# Calculated elastic constant C44, Young's modulus and elastic constant C11 across crystals of two elements

UPET was used to compute the elastic constant C44, Young's modulus and elastic constant C11 of 19 crystals of two elements with PET-MAD-S 1.6. The table collects the results.

| crystal | structure | C44 (GPa) | Young's modulus (GPa) | C11 (GPa) |
|---|---|---|---|---|
| MgRh | CsCl type | 78.5 | 173 | 191 |
| PtP2 | Pa-3 | 92.1 | 270 | 354 |
| OsO3 | ReO3 type | 82.9 | 329 | 561 |
| Nb3Te4 | P6_3/m | 54.7 | 77 | 71 |
| GeTe | R3m | 31.6 | 58 | 83 |
| InPt3 | Cu3Au type | 78.2 | 171 | 241 |
| CaSe | rock salt | 28.9 | 85 | 113 |
| AlIr7 | Fm-3m | 201.2 | 400 | 413 |
| Ge11Pb | P3m1 | 26.3 | 80 | 100 |
| BaBi2 | P6/mmm | 8.0 | 25 | 58 |
| ZnSe2 | Pa-3 | 43.6 | 88 | 96 |
| Si11Sn | P3m1 | 41.5 | 124 | 150 |
| MoB2 | P6/mmm | 144.3 | 351 | 463 |
| TaAs | P-62m | 75.8 | 88 | 142 |
| SbO2 | fluorite | 60.6 | 228 | 395 |
| Au2S | Pn-3m | 8.1 | 16 | 73 |
| InP | wurtzite | 24.5 | 78 | 108 |
| Th2Al | I4/mcm | 27.7 | 64 | 84 |
| NbCu5 | P6_322 | 34.6 | 138 | 251 |

In most cases, the crystal with the higher Young's modulus also has the higher elastic constant C11. Not every crystal fits. MgRh has a higher Young's modulus than NbCu5, 173 GPa against 138 GPa. Yet its elastic constant C11 is lower, 191 GPa against 251 GPa.